Point defects in crystals that contain silicon: change in volume per atom, substitution energy, density of states near the Fermi level and distance to the site's neighbours

For 6 point defects in crystals that contain silicon, the change in volume per atom, substitution energy, density of states near the Fermi level and distance to the site's neighbours were calculated with r2SCAN. The calculations were run in the unnamed plane-wave code, and the results are collected in the table.

```
crystal     crystal structure                      defect  change in volume (%)  substitution energy (eV)  DOS within 0.4 eV of the Fermi level (states/eV per atom)  mean distance to neighbours (Å)
Si3Sn2                   R-3m  Al-doped, cell of 30 atoms                 -1.40                      -0.5                                                       0.09                           2.5476
WSi2                   I4/mmm  Ni-doped, cell of 27 atoms                 -0.55                       2.1                                                       0.15                           2.5914
W2Si3Ge                  Cmmm  Mo-doped, cell of 24 atoms                 -0.03                      -0.5                                                       0.13                           2.6157
ZrTiSi4                  Amm2  Ni-doped, cell of 30 atoms                 -0.94                      -0.1                                                       0.27                           2.6361
ZrTiSi2Ge2                 C2  As-doped, cell of 36 atoms                  0.45                      -0.4                                                       0.31                           2.9886
BaSi2                  P6/mmm  Ca-doped, cell of 36 atoms                 -1.34                       0.5                                                       0.52                           3.4086
```

For Ca-doped BaSi2, a density of states near the Fermi level of 0.52 states/eV per atom is calculated, which is the highest in the table. The lowest density of states near the Fermi level is that of Al-doped Si3Sn2, 0.09 states/eV per atom. In general, the distance to the site's neighbours is larger where the density of states near the Fermi level is higher. This does not hold for every pair. Ni-doped WSi2 has a higher density of states near the Fermi level than Mo-doped W2Si3Ge (0.15 states/eV per atom against 0.13 states/eV per atom), but a smaller distance to the site's neighbours (2.5914 Å against 2.6157 Å). The energies listed are for neutral defects. Atoms removed or added are exchanged with the pure elements.